**Calculated values of band gaps for crystals of space group I4_1/amd**

Using the unnamed code with DD-r2SCANH, I obtained the band gaps of 8 crystals of space group I4_1/amd, listed in the table below. Prior to these calculations, the crystal structures were relaxed with r2SCAN. The mean atomic mass follows from the formula alone and is not a result of the calculations.

| crystal | band gap (eV) | mean atomic mass (u) |
|---|---|---|
| YVO4 | 5.57 | 34.0 |
| MgHfN2 | 2.03 | 57.7 |
| ZrO2 | 6.66 | 41.1 |
| HfCdN2 | 1.69 | 79.7 |
| ScVO4 | 4.90 | 26.6 |
| LaVO4 | 5.68 | 42.3 |
| LuVO4 | 5.46 | 48.3 |
| BiVO4 | 4.23 | 54.0 |

In general, the mean atomic mass is lower where the band gap is larger, though not in every case. The tendency does not hold for LaVO4 and ScVO4. The band gap of LaVO4 is larger (5.68 eV, against 4.90 eV for ScVO4). Its mean atomic mass is higher (42.3 u, against 26.6 u).